## Computed elastic constant C11 and volume per atom for crystals that contain selenium

Here we report calculated elastic constant C11 and volume per atom for 9 crystals that contain selenium. All values come from PET-OMat-S calculations run in UPET.

| crystal | structure | C11 (GPa) | volume per atom (Å³) |
|---|---|---|---|
| Sc2Ni2SnSe | R3m | 157.8 | 18.236 |
| Al4CoAs4Se | R3m | 118.0 | 23.055 |
| Na2Zn2SeC | P4mm | 90.6 | 18.296 |
| Pb7Se3S4 | R-3m | 79.6 | 28.305 |
| Zn3Hg5Se7S | R3m | 72.9 | 27.544 |
| Cd4Hg2Se3S3 | P3m1 | 68.3 | 28.296 |
| CrCdSe2 | R3m | 64.8 | 27.016 |
| Cd2TeSe | R3m | 62.1 | 33.066 |
| Na3SrYSe4 | P-43m | 43.0 | 32.928 |

The volume per atom ranges from 18.236 Å³ for Sc2Ni2SnSe to 33.066 Å³ for Cd2TeSe. As a rule, though not a strict one, the elastic constant C11 decreases as the volume per atom increases.

One departure concerns Pb7Se3S4 and CrCdSe2. With 28.305 Å³, Pb7Se3S4 has a larger volume per atom than CrCdSe2 with 27.016 Å³, but its elastic constant C11 is higher: 79.6 GPa compared with 64.8 GPa. Although their volume per atom is nearly identical, 18.236 Å³ for Sc2Ni2SnSe and 18.296 Å³ for Na2Zn2SeC, the two differ clearly in elastic constant C11, with 157.8 GPa and 90.6 GPa. Of the crystals listed, 3 contain cadmium. Their volume per atom averages 29.459 Å³, against 24.727 Å³ for the remaining ones.